### Surface energy, mean nearest-neighbour distance and minimum direct gap of films with (110) faces, as calculated

For 16 films with (110) faces we calculated the surface energy, mean nearest-neighbour distance and minimum direct gap with PBE in SIESTA, and the table collects the results.

\begin{tabular}{lrrrrr}
\hline
crystal & crystal structure & film & surface energy (J/m²) & mean nearest-neighbour distance (Å) & minimum direct gap (eV) \\
\hline
Na2Se(110) & antifluorite & 9.7 Å & 0.36 & 2.900 & 2.2 \\
ZnS(110) & zinc blende & 7.7 Å & 0.48 & 2.324 & 2.7 \\
InP(110) & zinc blende & 6.3 Å & 0.65 & 2.580 & 1.1 \\
Mg2CdO3(110) & I4/mmm & 8.9 Å & 0.68 & 2.156 & 2.0 \\
NaBr(110) & rock salt & 6.4 Å & 0.33 & 2.963 & 3.5 \\
BaTe(110) & rock salt & 19.7 Å & 0.56 & 3.463 & 1.9 \\
CaS(110) & rock salt & 10.0 Å & 0.99 & 2.787 & 1.9 \\
AlCuTe2(110) & I-42d & 6.5 Å & 0.31 & 2.614 & 0.4 \\
TiSnS4(110) & Imma & 10.2 Å & 0.26 & 2.411 & 0.8 \\
ZnTe(110) & zinc blende & 6.6 Å & 0.30 & 2.671 & 1.9 \\
Na2S(110) & antifluorite & 9.3 Å & 0.43 & 2.787 & 2.5 \\
Na2HgO2(110) & I4/mmm & 4.9 Å & 0.33 & 2.147 & 2.0 \\
CdS(110) & zinc blende & 14.6 Å & 0.42 & 2.538 & 1.6 \\
GaSb(110) & zinc blende & 17.6 Å & 0.48 & 2.698 & 0.4 \\
HfSiO4(110) & F-43m & 11.7 Å & 1.55 & 1.689 & 1.0 \\
BaWO4(110) & I4\_1/amd & 11.3 Å & 0.46 & 1.947 & 4.2 \\
\hline
\end{tabular}

In this table there is no clear connection between the mean nearest-neighbour distance and the minimum direct gap.